# Calculated outward shift of the neighbours and maximum shift of a host atom of point defects in crystals that contain cadmium

Calculated with Stillinger-Weber in LAMMPS, the outward shift of the neighbours and maximum shift of a host atom of 17 point defects in crystals that contain cadmium are collected in the table below.

```
crystal     crystal structure                                                                                     defect  mean outward shift of neighbours (Å)  max. shift of a host atom (Å)
CdHg3Te4                 Pmm2                                                 Hg vacancy (site 2 of 4), cell of 31 atoms                                 -0.57                          0.605
Cd2TeS                  P-4m2                                                         S-on-Te antisite, cell of 32 atoms                                 -0.18                          0.180
Cd4TeSeS2                Amm2                                                         S-on-Te antisite, cell of 32 atoms                                 -0.17                          0.179
Zn3Cd3TeS5               P3m1                                          Zn-on-Cd antisite (site 3 of 3), cell of 36 atoms                                 -0.12                          0.120
Zn2CdSeS2                Imm2                                                        Zn-on-Cd antisite, cell of 30 atoms                                 -0.11                          0.134
Zn3CdSe2S2               Cmm2                                                        Zn-on-Cd antisite, cell of 32 atoms                                 -0.11                          0.114
HgCdTe2                  P3m1                                Cd-on-Te antisite (next to 1 Cd and 3 Hg), cell of 36 atoms                                 -0.04                          0.054
Cd3HgSe4                   Pm               Cd-on-Hg antisite, −1.2% biaxial strain in the (100) plane, cell of 32 atoms                                 -0.01                          0.013
Cd2HgSeS2                P3m1                                                        Cd-on-Hg antisite, cell of 24 atoms                                 -0.01                          0.008
ZnCd3S4                  P3m1                                                 Cd vacancy (site 1 of 3), cell of 31 atoms                                  0.00                          0.106
Cd2HgS3                  P3m1  Hg-on-Cd antisite (site 2 of 2), −1% biaxial strain in the (0001) plane, cell of 24 atoms                                  0.00                          0.005
Cd3SeS2                  P3m1                                        Cd vacancy (next to 3 S and 1 Se), cell of 23 atoms                                  0.01                          0.023
ZnCdTeSe                  R3m                                                        Cd-on-Te antisite, cell of 28 atoms                                  0.03                          0.041
Cd2SeS                   P3m1                                           Se-on-S antisite (site 1 of 2), cell of 32 atoms                                  0.05                          0.058
ZnCd2HgTe4               P3m1                                                        Cd-on-Zn antisite, cell of 32 atoms                                  0.11                          0.154
ZnCd2S3                Cmc2_1                                                        Cd-on-Zn antisite, cell of 24 atoms                                  0.11                          0.144
Cd3HgTe3S                P3m1                                                         Te-on-S antisite, cell of 32 atoms                                  0.16                          0.193
```

The maximum shift of a host atom gives no clear indication of the outward shift of the neighbours here.